### Crystals with the rock-salt structure, densities of states near the Fermi level

I ran PBEsol calculations in FLEUR MaX-R8.1 on 7 crystals with the rock-salt structure to get their densities of states near the Fermi level. The table gives the results. The geometries come from an earlier relaxation with PBE. The mean atomic mass is not a result of the calculations. It follows directly from the formula.

```
crystal	DOS within 0.2 eV of the Fermi level (states/eV per atom)	mean atomic mass (u)
YAs	0.115	81.9
YSb	0.147	105.3
WC	0.539	97.9
TbO	3.227	87.5
TbS	4.807	95.5
TbSe	5.407	119.0
TbTe	6.138	143.3
```

The highest density of states near the Fermi level here belongs to TbTe, at 6.138 states/eV per atom. At the other end is YAs, with 0.115 states/eV per atom. I see the mean atomic mass and the density of states near the Fermi level rising together in most cases: a crystal with a higher mean atomic mass usually has a higher density of states near the Fermi level.

An exception I find is YSb, whose mean atomic mass (105.3 u) is higher than that of TbO (87.5 u) while its density of states near the Fermi level (0.147 states/eV per atom) is lower than that of TbO (3.227 states/eV per atom). The density of states near the Fermi level grows steadily along TbO 3.227 states/eV per atom, TbS 4.807 states/eV per atom, TbSe 5.407 states/eV per atom, TbTe 6.138 states/eV per atom.